Computed elastic constant C33, linear thermal expansion coefficient at 300 K and basal-plane product of resistivity and mean free path for a set of crystals of space group I4/mmm

Here we compare 9 crystals of space group I4/mmm in terms of their elastic constant C33, linear thermal expansion coefficient at 300 K and basal-plane product of resistivity and mean free path. The values were computed with PBEsol, using VASP 6.6.1.

```
crystal   C33 (GPa)  linear thermal expansion at 300 K (×10⁻⁶/K)  basal-plane product of resistivity and mean free path (×10⁻¹⁶ Ω m²)
SrAl4         126.5                                           15                                                               16.196
LaNi2P2       182.8                                           14                                                               16.645
CaPd2As2      157.7                                           16                                                               17.374
Zr2TiN3       549.5                                            7                                                                6.522
CaRh2P2       260.1                                           11                                                               28.444
Ta2Mo         344.8                                            6                                                                5.583
YNi2B2C       283.6                                            7                                                                9.364
TaNi3         356.2                                            9                                                               12.153
Al3Ag         165.9                                           22                                                                6.530
```

There is a general tendency for the linear thermal expansion coefficient at 300 K to be smaller where the elastic constant C33 is higher. One exception is Al3Ag: its elastic constant C33 of 165.9 GPa is higher than that of SrAl4 (126.5 GPa), but its linear thermal expansion coefficient at 300 K, 22 ×10⁻⁶/K, is larger than the 15 ×10⁻⁶/K of SrAl4.